The surface energy, mean nearest-neighbour distance and work function of films that contain ruthenium from calculation

The table that follows gives calculated values of surface energy, mean nearest-neighbour distance and work function for 15 films that contain ruthenium. All calculations were run in GPAW with PBEsol.

```
crystal          crystal structure    film  surface energy (J/m²)  mean nearest-neighbour distance (Å)  work function (eV)
NiRuSi4(101)                P4/mmm   6.4 Å                    1.3                               2.3123                5.07
TiRuO4(110)                 I4_1md   6.9 Å                    1.4                               1.8627                6.32
Ir2RuSi6(100)               I4/mmm   5.9 Å                    1.4                               2.4015                4.81
NiPd2RuGe2(100)             P4/nmm   3.6 Å                    1.6                               2.4483                4.82
RuO2(001)                     Pa-3   4.8 Å                    1.7                               1.8663                5.18
LaRu2P2(101)                I4/mmm   3.8 Å                    1.8                               2.4181                4.46
Al4CuRu(100)                  I422  11.9 Å                    1.8                               2.4959                4.18
RuP2(110)                     Pnnm   7.7 Å                    2.0                               2.3156                4.87
AlRu3(010)                    Immm   4.3 Å                    2.1                               2.5389                4.80
RuAs2(100)                    Pnnm   8.1 Å                    2.3                               2.3912                4.82
HfRu(110)                CsCl type   9.1 Å                    2.5                               2.7088                4.48
Al4RuOs(110)                  C2/m   8.8 Å                    2.5                               2.5404                4.37
TiTaRu2(110)                P4/mmm   8.7 Å                    2.5                               2.6093                4.66
CoNiCuRu(100)                I-4m2   7.1 Å                    2.7                               2.4129                5.08
IrRu(110)                   P4/mmm   5.7 Å                    3.6                               2.6200                5.26
```

No crystal in the table exceeds HfRu(110) in mean nearest-neighbour distance (2.7088 Å), and none falls below TiRuO4(110) (1.8627 Å). Crystals with a higher surface energy tend to have a larger mean nearest-neighbour distance as well. The tendency is not without exceptions. Thus RuP2(110) has a higher surface energy than NiPd2RuGe2(100) (2.0 J/m² against 1.6 J/m²), yet its mean nearest-neighbour distance is smaller: 2.3156 Å compared with 2.4483 Å.